**Calculated mean nearest-neighbour distances of crystals that contain tin**

For 12 crystals that contain tin we calculated the mean nearest-neighbour distances with PBEsol, using VASP. The results are collected in the table below. It should be borne in mind that the mean atomic mass is determined by the formula and not by the calculations.

| crystal | mean atomic mass (u) | mean nearest-neighbour distance (Å) |
|---|---|---|
| SiGeSn2 (Fmm2) | 84.5 | 2.6099 |
| NaLaSn2S6 (P4/mmm) | 59.2 | 2.6816 |
| MgCdCu4Sn2S8 (P-42m) | 55.3 | 2.3285 |
| CoAgSn2 (P-3m1) | 101.1 | 2.6040 |
| Sc2SnSe4 (I-4m2) | 74.9 | 2.6669 |
| ZnGe2SnN4 (Cm) | 48.2 | 1.8987 |
| ZrSi2SnC2 (P3m1) | 48.4 | 2.0434 |
| Nb15Sn (Pm-3m) | 94.5 | 2.8135 |
| Si5Sn2C (P-42m) | 48.7 | 2.1845 |
| ZrSn3Te8 (R-3m) | 122.3 | 2.9178 |
| ZrTiSn2S8 (C2/m) | 52.7 | 2.4842 |
| Ag2HgSnTe4 (Fmm2) | 130.7 | 2.7517 |

- At 2.9178 Å, the mean nearest-neighbour distance of ZrSn3Te8 is the largest in the set. The smallest value, 1.8987 Å, belongs to ZnGe2SnN4.
- Crystals with a larger mean nearest-neighbour distance generally have a higher mean atomic mass as well.
- The comparison of NaLaSn2S6 with CoAgSn2 runs counter to this trend. Although NaLaSn2S6 has the larger mean nearest-neighbour distance of the two (2.6816 Å against 2.6040 Å), its mean atomic mass is lower (59.2 u against 101.1 u).